**Computed volume per atom and density for crystals of two elements**

For 6 crystals of two elements we calculated the volume per atom and density with MACE-MPA-0, using MACE. The results are collected in the table below. The mean atomic mass follows from the formula, so it does not depend on the method used.

```
crystal           mean atomic mass (u)  volume per atom (Å³)  density (g/cm³)
Sc2O3 (R-3)                       27.6                  12.6             3.62
Ti2Ag (P6_3/mmc)                  67.9                  17.7             6.38
ZrZn3 (P6_3/mmc)                  71.8                  16.6             7.21
Y3Au2 (P4/mbm)                   132.1                  25.8             8.51
NiRu3 (Pmmm)                      90.5                  13.3            11.33
Ir5Sn7 (I4mm)                    149.3                  20.3            12.21
```

In most rows, a higher mean atomic mass is paired with a larger volume per atom. Treat this as a tendency, not a rule. When NiRu3 and Ti2Ag are compared, the tendency is reversed: NiRu3 has the higher mean atomic mass, 90.5 u against 67.9 u, yet its volume per atom is smaller, 13.3 Å³ against 17.7 Å³. Of the crystals listed, Y3Au2 has the largest volume per atom (25.8 Å³) and Sc2O3 has the smallest volume per atom (12.6 Å³).